The minimum direct gaps given here for 12 crystals of three elements were obtained by calculation, using HSEsol as implemented in VASP. All crystal structures in this set come from an earlier relaxation with r2SCAN. Unlike the other columns, the mean atomic mass was not calculated but taken from the formula of each crystal.

```
crystal           mean atomic mass (u)  minimum direct gap (eV)
MoTeO6 (P4/mbm)                  39.94                      1.3
YAl3N4 (Pm-3m)                   28.23                      2.7
ZnHg2Te3 (Imm2)                 141.56                      0.4
Na3ScF6 (Fm-3m)                  22.79                      7.8
Na3InF6 (Fm-3m)                  29.78                      7.0
Sr3BiN (Pm-3m)                   97.17                      0.9
GeC3O8 (C2)                      19.72                      6.4
MgSiAs2 (I-42d)                  50.56                      1.8
ScPO4 (Cmmm)                     23.32                      2.9
Cs2SnCl6 (Fm-3m)                 66.36                      4.0
La4NiO8 (Cmmm)                   57.10                      2.1
K2SnCl6 (P2_1/c)                 45.51                      4.2
```

The largest minimum direct gap in the table belongs to Na3ScF6, at 7.8 eV. The smallest belongs to ZnHg2Te3, at 0.4 eV. Crystals with a larger minimum direct gap mostly have a lower mean atomic mass, though not in every case. Not every pair follows the trend. Cs2SnCl6, whose minimum direct gap is larger than that of MoTeO6 (4.0 eV versus 1.3 eV), has a mean atomic mass of 66.36 u, which is higher than the 39.94 u found for MoTeO6.